**Gap between filled and empty levels and outward shift of the neighbours for point defects in crystals that contain aluminium**

The table lists the gap between filled and empty levels and outward shift of the neighbours of 14 point defects in crystals that contain aluminium, calculated with r2SCAN in VASP.

| crystal | crystal structure | defect | gap between filled and empty levels (eV) | mean outward shift of neighbours (Å) |
|---|---|---|---|---|
| InAlSb2 | P-4m2 | Sb vacancy, cell of 31 atoms | 0.00 | -0.139 |
| LuScAlInO6 | R3 | Al-on-Sc antisite, cell of 40 atoms | 3.99 | -0.134 |
| AlGaSbAs | P3m1 | Ga vacancy, cell of 35 atoms | 0.00 | -0.113 |
| Al2GaInN4 | P-42m | N vacancy, cell of 31 atoms | 0.00 | -0.012 |
| AlGa2InSb4 | Cm | Ga-on-Al antisite, cell of 32 atoms | 0.16 | -0.011 |
| Al2Ga4As3P3 | Pm | Al-on-Ga antisite (next to 2 As and 2 P), cell of 24 atoms | 1.56 | -0.003 |
| AlInSbP | P3m1 | P-on-Al antisite, cell of 36 atoms | 0.00 | 0.010 |
| AlIn3SbP3 | R3m | P-on-Al antisite, cell of 32 atoms | 0.00 | 0.023 |
| AlP | wurtzite | P-on-Al antisite, cell of 36 atoms | 0.65 | 0.030 |
| LaTa2AlO8 | C2 | O vacancy (site 2 of 4), cell of 35 atoms | 1.33 | 0.032 |
| ZnAl2S4 | spinel | Al vacancy, cell of 27 atoms | 0.00 | 0.099 |
| Al4AsP3 | Cm | As-on-Al antisite (site 1 of 4), cell of 48 atoms | 0.56 | 0.139 |
| AlIn5N6 | P3m1 | In vacancy (site 2 of 5), cell of 35 atoms | 0.22 | 0.200 |
| Al5InN6 | R3 | Al vacancy (site 1 of 3), cell of 23 atoms | 0.10 | 0.291 |

In this set, the gap between filled and empty levels does not follow the outward shift of the neighbours in any clear way. The outward shift of the neighbours is largest for the Al vacancy in Al5InN6 and smallest for the Sb vacancy in InAlSb2, with values of 0.291 Å and -0.139 Å.